Band gaps of crystals that contain oxygen

For 11 crystals that contain oxygen, G0W0@HSE06 calculations in VASP yield the band gaps shown in the table. A prior PBEsol relaxation fixes the structures used here. The mean atomic mass column reflects the formula of each crystal, not a computed value.

```
crystal,band gap (eV),mean atomic mass (u)
KTlO (C2/m),2.423,86.5
ScNbO4 (Cmmm),4.028,33.6
SrMnWO6 (P312),4.348,46.9
Ca3ZrTi2O9 (P-3m1),4.442,30.1
MgZnGeO4 (Imma),4.970,32.3
Li4SnO4 (Cmcm),5.705,23.4
ZnAlGaO4 (Imma),6.014,32.3
MgZnAl2Ga2O8 (Imm2),6.414,29.4
Mg2GeO4 (spinel),6.492,26.5
Si2N2O (Cmc2_1),7.509,20.0
Li4GeO4 (Cmcm),7.684,18.3
```

Li4GeO4 has the largest band gap in the table, at 7.684 eV, and KTlO the smallest, at 2.423 eV. In general, where the mean atomic mass is higher, the band gap is smaller. The trend fails for MgZnAl2Ga2O8 against Li4SnO4: MgZnAl2Ga2O8 leads in mean atomic mass (29.4 u against 23.4 u), but its band gap is larger (6.414 eV against 5.705 eV).